# Calculated minimum direct gaps of crystals of three elements

For 11 crystals of three elements I ran SCAN calculations in VASP 6.6.1. The table shows the resulting minimum direct gaps. All geometries had been relaxed with PBEsol before I ran these calculations. The mean atomic mass column comes straight from the chemical formula, not from the calculations.

```
crystal         structure  minimum direct gap (eV)  mean atomic mass (u)
NaAgO2               C2/m                    1.409                  40.7
ScInO3           P6_3/mmc                    2.869                  41.6
LaAlO3   cubic perovskite                    4.154                  42.8
BaMg2P2             P-3m1                    2.138                  49.6
CuRhO2               R-3m                    1.716                  49.6
ZrRuN2               R-3m                    1.181                  55.1
K4HgP2               R-3m                    1.417                  59.8
TaNbN2                 Pc                    0.894                  75.5
BaIF         half-Heusler                    5.466                  94.4
KLaTe2               R-3m                    2.436                 108.3
Cs2SnI6             Fm-3m                    0.173                 127.3
```

I get the largest minimum direct gap for BaIF, 5.466 eV, and the smallest minimum direct gap for Cs2SnI6, 0.173 eV. As far as I can tell, the minimum direct gap doesn't follow the mean atomic mass here, in either direction.